Calculated minimum direct gap and ionisation energy for films with (0001) faces

The table lists the minimum direct gap and ionisation energy of 11 films with (0001) faces, calculated with r2SCAN in VASP 6.6.1. The crystal structures were relaxed beforehand with PBEsol, a different method from the one used for these values.

| crystal | crystal structure | film | minimum direct gap (eV) | ionisation energy (eV) |
|---|---|---|---|---|
| Na3Sb(0001) | P6_3/mmc | 9.5 Å | 1.1 | 2.911 |
| Ba3GaN3(0001) | – | 8 Å, Ga at the surface | 1.0 | 2.939 |
| CaMg2Sb2(0001) | P-3m1 | 22.4 Å | 2.2 | 3.985 |
| Ge(0001) | P6_3/mmc | 19.7 Å, H-capped | 0.4 | 4.404 |
| Al3InO6(0001) | – | 9 Å, In at the surface | 2.5 | 4.659 |
| MgGeO3(0001) | R-3 | 4.6 Å | 4.1 | 5.295 |
| Al2O3(0001) | R-3c | 4.3 Å | 4.1 | 5.806 |
| TiZnO3(0001) | R-3 | 13.8 Å | 3.5 | 6.686 |
| Lu2O3(0001) | P-3m1 | 16.9 Å | 4.8 | 6.960 |
| SiO2(0001) | P3_121 | 10.9 Å | 4.3 | 8.729 |
| CO2(0001) | P3_121 | 7.7 Å | 6.2 | 9.680 |

The minimum direct gap ranges from 0.4 eV for Ge(0001) to 6.2 eV for CO2(0001). On the whole, the minimum direct gap is larger where the ionisation energy is higher. The tendency does not hold for Ge(0001) and Na3Sb(0001): Ge(0001) has the higher ionisation energy, 4.404 eV against 2.911 eV, but a smaller minimum direct gap, 0.4 eV against 1.1 eV. Grouping the crystals helps here: the 7 that contain oxygen have a mean minimum direct gap of 4.2 eV, the rest a mean of 1.2 eV.